Calculated maximum gap near the Fermi level, maximum shift of a host atom and outward shift of the neighbours for point defects in crystals that contain chlorine

This table covers 9 point defects in crystals that contain chlorine. It shows maximum gap near the Fermi level, maximum shift of a host atom and outward shift of the neighbours. Each value is an r2SCAN result from VASP.

| crystal | crystal structure | defect | max. gap near the Fermi level (eV) | max. shift of a host atom (Å) | mean outward shift of neighbours (Å) |
|---|---|---|---|---|---|
| SbTeCl | – | Te-on-Cl antisite, sheet, cell of 36 atoms | 1.3 | 0.17 | -0.01 |
| AlCl3 | – | Al-on-Cl antisite, sheet, cell of 32 atoms | 2.3 | 0.41 | 0.15 |
| Mg4AsBr3Cl2 | P-62m | Br-on-Cl antisite, cell of 30 atoms | 2.7 | 0.10 | 0.10 |
| Na6BrClO2 | Fm-3m | Br-on-Cl antisite, cell of 40 atoms | 2.7 | 0.02 | 0.02 |
| CdCl2 | – | Cl vacancy, sheet, cell of 35 atoms | 2.7 | 0.17 | -0.10 |
| CsCdCl3 | cubic perovskite | Cd vacancy, cell of 39 atoms | 3.1 | 0.16 | 0.16 |
| K2BrCl | P4/mmm | Br vacancy, cell of 31 atoms | 3.9 | 0.03 | -0.01 |
| CaCl2 | Pnnm | Cl vacancy, cell of 23 atoms | 4.0 | 0.12 | -0.10 |
| LaCl3 | P6_3/m | La vacancy, cell of 23 atoms | 4.0 | 0.20 | 0.07 |

Knowing the maximum shift of a host atom of a crystal here does not help predict its maximum gap near the Fermi level.